Below are calculated volume per atom and density for 13 crystals that contain gallium. The calculations used CHGNet 0.3.0 and ran in the chgnet package. The mean atomic mass is bookkeeping. It follows from the formula of each crystal.

| crystal | structure | mean atomic mass (u) | volume per atom (Å³) | density (g/cm³) |
|---|---|---|---|---|
| GaBi | zinc blende | 139 | 33.2 | 7.0 |
| GaIn2Sb2N | I-4m2 | 93 | 26.1 | 5.9 |
| Ga2InAs2P | P3m1 | 73 | 24.4 | 4.9 |
| AlGaIn2P4 | R3m | 56 | 23.1 | 4.0 |
| AlGaIn2P4 | P-42m | 56 | 23.0 | 4.1 |
| Ga3As2P | P3m1 | 65 | 22.6 | 4.8 |
| LiGaSeS | I2_12_12_1 | 47 | 22.3 | 3.5 |
| GaCuW2O8 | C2/c | 52 | 11.3 | 7.7 |
| Ca2VGaO6 | P2_1/c | 30 | 11.2 | 4.4 |
| Al2GaN3 | P3m1 | 28 | 11.0 | 4.2 |
| MgAl2Ga2CdO8 | Imm2 | 33 | 10.9 | 5.0 |
| VGaO4 | Cmmm | 31 | 10.3 | 5.0 |
| ScAlGaN3 | I4mm | 31 | 10.1 | 5.1 |

GaBi has the largest volume per atom in the table, at 33.2 Å³. ScAlGaN3 has the smallest, at 10.1 Å³. Sort the crystals by volume per atom, and the mean atomic mass mostly climbs along with it. The tendency does not hold for Al2GaN3 and ScAlGaN3. With 11.0 Å³ against 10.1 Å³, Al2GaN3 has the larger volume per atom, but with 28 u against 31 u, its mean atomic mass is lower. Ca2VGaO6 and MgAl2Ga2CdO8 also go against the trend. Ca2VGaO6 has the larger volume per atom, 11.2 Å³ against 10.9 Å³. Yet its mean atomic mass is lower, at 30 u against 33 u. The 4 crystals that contain oxygen have a mean volume per atom of 10.9 Å³. The others average 21.8 Å³.